The table lists the minimum direct gap and lattice parameter a of 8 crystals of space group F-43m that contain oxygen, all calculated with PBE in CP2K.

| crystal | minimum direct gap (eV) | a (Å) |
|---|---|---|
| KLaMgWO6 | 2.84 | 7.9730 |
| BaTaSbO6 | 1.94 | 8.0388 |
| SrHfTiSnO6 | 2.48 | 8.0765 |
| BaSrHfTiO6 | 2.35 | 8.1542 |
| CaZrHfPbO6 | 3.03 | 8.2700 |
| BaSrZrHfO6 | 3.35 | 8.3813 |
| TiSnO4 | 3.77 | 8.6741 |
| ZnCdRh4O8 | 0.73 | 8.7888 |

Of the crystals in the table, ZnCdRh4O8 had the largest lattice parameter a, at 8.7888 Å, and KLaMgWO6 the smallest, at 7.9730 Å. Sorting the crystals by minimum direct gap did not bring the lattice parameters a into any clear order.

These calculations did not establish that all of the crystals can be made. Some of them have been described only on paper.